**Table of surface energy and density of states near the Fermi level for films with (010) faces that contain tin**

Here are 13 films with (010) faces that contain tin. For each one we give the surface energy and density of states near the Fermi level, calculated with PBEsol in VASP.

| crystal | crystal structure | film | surface energy (J/m²) | DOS within 0.2 eV of the Fermi level (states/eV per atom) |
|---|---|---|---|---|
| Nb2SnS(010) | Imm2 | 7.1 Å | 1.8 | 0.986 |
| Rh2Sn(010) | Pnma | 4.2 Å | 1.7 | 1.077 |
| Hf2SiSn(010) | P2_1/m | 7.8 Å | 1.6 | 0.536 |
| Y2Al3SiSn(010) | Cm | 10.3 Å | 1.2 | 0.484 |
| VGeSn(010) | Fdd2 | 4.5 Å | 1.1 | 0.787 |
| CuAg2Sn(010) | Pm | 11.5 Å | 0.8 | 0.333 |
| Si2GeSn(010) | Cm | 10.3 Å | 0.7 | 0.406 |
| InAgSn(010) | Amm2 | 5.2 Å | 0.7 | 0.501 |
| GeSn2Pb3(010) | Imm2 | 7.0 Å | 0.5 | 0.634 |
| AuPdSn8(010) | C222 | 11.5 Å | 0.5 | 0.437 |
| In2AuSn2(010) | Fmm2 | 9.7 Å | 0.4 | 0.442 |
| InSn(010) | C2/m | 11.5 Å | 0.4 | 0.414 |
| Na6ZnSn2(010) | C2/m | 10.9 Å | 0.4 | 0.191 |

Compare the surface energy with the density of states near the Fermi level. On the whole, a higher surface energy comes with a higher density of states near the Fermi level. Take CuAg2Sn(010) and In2AuSn2(010). The surface energy of CuAg2Sn(010) is higher, 0.8 J/m² against 0.4 J/m². But its density of states near the Fermi level is lower, 0.333 states/eV per atom against 0.442 states/eV per atom. The 3 crystals that contain indium have a mean surface energy of 0.5 J/m². For the others the mean is 1.0 J/m².